### Mean nearest-neighbour distance and density of crystals that contain oxygen

The following values of the mean nearest-neighbour distance and density refer to 9 crystals that contain oxygen and were obtained from rigid-ion Morse calculations performed with LAMMPS. No calculation enters the mean atomic mass, which is determined by the formula of each crystal.

```
crystal,structure,mean atomic mass (u),mean nearest-neighbour distance (Å),density (g/cm³)
Al2SiO5,Pnnm,20.26,1.6775,3.19
GeSnO4,P-6m2,42.56,1.7668,2.86
Mg2ZnSiO5,Cmme,24.67,1.7939,3.87
Ba4SiGe3O12,P1,49.36,1.8612,4.73
Li6ZnO4,P4_2/nmc,15.55,1.9667,2.85
ZrTiO4,I-4m2,33.85,1.9748,4.35
Zr3GeO8,Immm,39.52,1.9893,5.48
SrCaZrTiO6,P4/n,36.28,2.0856,4.75
CaSnO3,Amm2,41.36,2.1307,5.29
```

The highest density in the table belongs to Zr3GeO8 (5.48 g/cm³), the lowest to Li6ZnO4 (2.85 g/cm³). The density and the mean nearest-neighbour distance tend to increase together: where the density is higher, the mean nearest-neighbour distance is mostly larger too. The tendency does not hold for Al2SiO5 and Li6ZnO4. With a density of 3.19 g/cm³, Al2SiO5 exceeds Li6ZnO4 (2.85 g/cm³) in this respect, but its mean nearest-neighbour distance of 1.6775 Å is smaller than that of Li6ZnO4, which is 1.9667 Å. The 3 crystals that contain zirconium have a mean density of 4.86 g/cm³, against 3.80 g/cm³ for the remaining entries.

The calculations do not show that every one of these crystals can be produced, and a number of them are purely hypothetical.